Below, band gap, mean nearest-neighbour distance, minimum optical phonon frequency and density for 12 crystals that contain phosphorus. All of it was calculated in VASP at the r2SCAN level.

\begin{tabular}{lrrrrr}
\hline
crystal & structure & band gap (eV) & mean nearest-neighbour distance (Å) & min. optical phonon at Γ (cm⁻¹) & density (g/cm³) \\
\hline
SrAl2P2 & P6\_3/mmc & 0.4 & 2.570 & 57.2 & 2.968 \\
GdPd2P2 & I4/mmm & 0.0 & 2.484 & 56.8 & 8.628 \\
Mo6As5P & P-62m & 0.0 & 2.509 & 139.5 & 8.551 \\
Al2Ga2Sb3P & Pm & 0.0 & 2.526 & 47.5 & 4.554 \\
In3AsP2 & Imm2 & 0.7 & 2.570 & 60.2 & 5.005 \\
Mg3P2 & Pn-3m & 1.4 & 2.590 & 36.2 & 2.093 \\
Al4AsP3 & P-4m2 & 1.7 & 2.384 & 103.4 & 2.719 \\
Ca3Ag3SbP2 & P-6 & 0.0 & 2.813 & 60.5 & 5.352 \\
CaGa2P2 & P6\_3/mmc & 0.5 & 2.523 & 60.8 & 3.829 \\
CaPd2P2 & I4/mmm & 0.0 & 2.478 & 66.6 & 6.267 \\
MoP & Pnma & 0.0 & 2.456 & 164.0 & 7.247 \\
BP & R-3m & 1.0 & 1.867 & 212.3 & 2.971 \\
\hline
\end{tabular}

Mean nearest-neighbour distance and minimum optical phonon frequency roughly move against each other: where the mean nearest-neighbour distance is larger, the minimum optical phonon frequency is mostly lower. Compare Ca3Ag3SbP2 and Al2Ga2Sb3P. The mean nearest-neighbour distance of Ca3Ag3SbP2 is larger (2.813 Å against 2.526 Å), but its minimum optical phonon frequency is higher (60.5 cm⁻¹ against 47.5 cm⁻¹). The mean nearest-neighbour distance barely separates Mo6As5P (2.509 Å) from Al2Ga2Sb3P (2.526 Å). The minimum optical phonon frequency does: 139.5 cm⁻¹ against 47.5 cm⁻¹. Looking at minimum optical phonon frequency, the range runs from 36.2 cm⁻¹ for Mg3P2 up to 212.3 cm⁻¹ for BP.